Below are 10 tin-doped crystals that contain germanium with their distance to the site's neighbours and gap between filled and empty levels. All values were calculated in VASP 6.6.1 at the r2SCAN level.

```json
[
  {"crystal": "AlGeP", "crystal structure": "P3m1", "defect": "Sn-doped, cell of 24 atoms", "mean distance to neighbours (Å)": 2.5641, "gap between filled and empty levels (eV)": 0.683},
  {"crystal": "Be2SiGeP4", "crystal structure": "I-4", "defect": "Sn-doped, cell of 32 atoms", "mean distance to neighbours (Å)": 2.4720, "gap between filled and empty levels (eV)": 0.000},
  {"crystal": "SiGe2", "crystal structure": "I-4m2", "defect": "Sn-doped, cell of 30 atoms", "mean distance to neighbours (Å)": 2.5843, "gap between filled and empty levels (eV)": 0.693},
  {"crystal": "GeBiSbTe4", "crystal structure": "–", "defect": "Sn-doped, sheet, cell of 28 atoms", "mean distance to neighbours (Å)": 3.0998, "gap between filled and empty levels (eV)": 0.000},
  {"crystal": "SiGe", "crystal structure": "Imm2", "defect": "Sn-doped, cell of 32 atoms", "mean distance to neighbours (Å)": 2.5370, "gap between filled and empty levels (eV)": 0.591},
  {"crystal": "Si3Ge", "crystal structure": "P-3m1", "defect": "Sn-doped, cell of 32 atoms", "mean distance to neighbours (Å)": 2.5175, "gap between filled and empty levels (eV)": 0.452},
  {"crystal": "Si7Ge", "crystal structure": "P-43m", "defect": "Sn-doped, cell of 32 atoms", "mean distance to neighbours (Å)": 2.5364, "gap between filled and empty levels (eV)": 0.552},
  {"crystal": "Mg2Ge", "crystal structure": "antifluorite", "defect": "Sn-doped, cell of 48 atoms", "mean distance to neighbours (Å)": 2.8474, "gap between filled and empty levels (eV)": 0.384},
  {"crystal": "Si4Ge", "crystal structure": "R3m", "defect": "Sn-doped, cell of 30 atoms", "mean distance to neighbours (Å)": 2.5344, "gap between filled and empty levels (eV)": 0.655},
  {"crystal": "GeC7", "crystal structure": "P-43m", "defect": "Sn-doped, cell of 64 atoms", "mean distance to neighbours (Å)": 1.9253, "gap between filled and empty levels (eV)": 2.458}
]
```

In this table the distance to the site's neighbours and the gap between filled and empty levels show no clear relation.